For 14 crystals that contain niobium I have put together the transverse speed of sound and elastic constant C44 below. None of these numbers are measured. They come from MACE-MPA-0 calculations run in MACE 0.3.16.

```json
[
  {"crystal": "NbPt3 (P6_3/mmc)", "transverse speed of sound (km/s)": 2.37, "C44 (GPa)": 79.73},
  {"crystal": "NbNiSi (P4_2/mmc)", "transverse speed of sound (km/s)": 2.39, "C44 (GPa)": 33.18},
  {"crystal": "TaNbN (P4/nmm)", "transverse speed of sound (km/s)": 2.47, "C44 (GPa)": 49.10},
  {"crystal": "Ta3Nb3P4C2 (P-3m1)", "transverse speed of sound (km/s)": 2.67, "C44 (GPa)": 68.37},
  {"crystal": "Ta3Nb2VN6 (P3)", "transverse speed of sound (km/s)": 2.75, "C44 (GPa)": 74.08},
  {"crystal": "Mg7Nb (Fm-3m)", "transverse speed of sound (km/s)": 2.93, "C44 (GPa)": 43.15},
  {"crystal": "TiNb3N4 (Pm-3m)", "transverse speed of sound (km/s)": 3.42, "C44 (GPa)": 39.17},
  {"crystal": "Ba2NbFeO6 (P4/mmm)", "transverse speed of sound (km/s)": 3.55, "C44 (GPa)": 82.08},
  {"crystal": "Mg2NbGeO6 (R3)", "transverse speed of sound (km/s)": 3.74, "C44 (GPa)": 64.65},
  {"crystal": "HfTi2Nb2N5 (R3m)", "transverse speed of sound (km/s)": 3.84, "C44 (GPa)": 166.79},
  {"crystal": "Sr2TiNbO6 (P4/mmm)", "transverse speed of sound (km/s)": 4.14, "C44 (GPa)": 76.35},
  {"crystal": "Hf3NbC4 (Pm-3m)", "transverse speed of sound (km/s)": 4.22, "C44 (GPa)": 187.84},
  {"crystal": "TiNb2CN2 (P-3m1)", "transverse speed of sound (km/s)": 4.37, "C44 (GPa)": 172.32},
  {"crystal": "Ta2Nb2VC5 (R3m)", "transverse speed of sound (km/s)": 4.39, "C44 (GPa)": 223.41}
]
```

On the whole, the elastic constant C44 goes up with the transverse speed of sound: where the transverse speed of sound is higher, the elastic constant C44 is mostly higher too. Compare TiNb3N4 with NbPt3: the transverse speed of sound is 3.42 km/s for TiNb3N4 and 2.37 km/s for NbPt3, so TiNb3N4 has the higher transverse speed of sound. Even so, its elastic constant C44 of 39.17 GPa is lower than the 79.73 GPa of NbPt3. Sr2TiNbO6 and Hf3NbC4 have nearly the same transverse speed of sound (4.14 km/s and 4.22 km/s), but their elastic constant C44 differs clearly: 76.35 GPa against 187.84 GPa. Among the 4 crystals that contain carbon, the elastic constant C44 averages 162.99 GPa, while the other crystals average 70.83 GPa. Ta2Nb2VC5 has the highest elastic constant C44 in the table, at 223.41 GPa. The lowest elastic constant C44 belongs to NbNiSi, at 33.18 GPa.